## Films that contain silver: surface energy and density of states near the Fermi level

Calculated data: surface energy and density of states near the Fermi level of 19 films that contain silver. Method: PBE. Program: VASP.

| crystal | crystal structure | film | surface energy (J/m²) | DOS within 0.2 eV of the Fermi level (states/eV per atom) |
|---|---|---|---|---|
| Zr2Ag(001) | I4/mmm | 6.1 Å | 2.3 | 1.93 |
| Ti2Ag(001) | I4/mmm | 18.1 Å | 2.7 | 1.33 |
| CuAgO2(010) | C2/m | 4.2 Å | 1.4 | 1.17 |
| CoAgSn2(010) | Pmn2_1 | 6.9 Å | 0.6 | 0.91 |
| TiAlAgRu(110) | F-43m | 8.9 Å | 1.5 | 0.84 |
| AgW2(010) | Fmmm | 6.6 Å | 2.1 | 0.82 |
| Co2Cu4Ag(100) | C2/m | 15.8 Å | 1.7 | 0.78 |
| Al2CoAg(110) | P4/mmm | 4.1 Å | 1.4 | 0.63 |
| TiAgPd2(100) | Pmmn | 6.9 Å | 1.3 | 0.61 |
| CoAgSi2(010) | Pmn2_1 | 13.0 Å | 1.0 | 0.61 |
| Al4CoAg(11-20) | R-3m | 6.2 Å | 1.2 | 0.61 |
| AgTe2Se(100) | I4/mmm | 11.7 Å | 0.3 | 0.54 |
| In4NiAg(100) | I422 | 13.6 Å | 0.5 | 0.49 |
| CsYAg8(010) | C2/m | 9.4 Å | 0.5 | 0.48 |
| In3Ag2(10-10) | P-3m1 | 12.4 Å | 0.5 | 0.48 |
| AgAs2(001) | Pnnm | 11.3 Å | 0.6 | 0.33 |
| LiAg(110) | CsCl type | 11.2 Å | 0.6 | 0.31 |
| InAg3(100) | C2/m | 15.1 Å | 0.6 | 0.30 |
| CoAgAs4(010) | P2_1/c | 6.0 Å | 0.4 | 0.27 |

Surface energy and density of states near the Fermi level tend to rise together. Where the surface energy is higher, the density of states near the Fermi level is mostly higher. InAg3(100) goes against this: its surface energy is higher than that of AgTe2Se(100) (0.6 J/m² against 0.3 J/m²), yet its density of states near the Fermi level is lower (0.30 states/eV per atom against 0.54 states/eV per atom).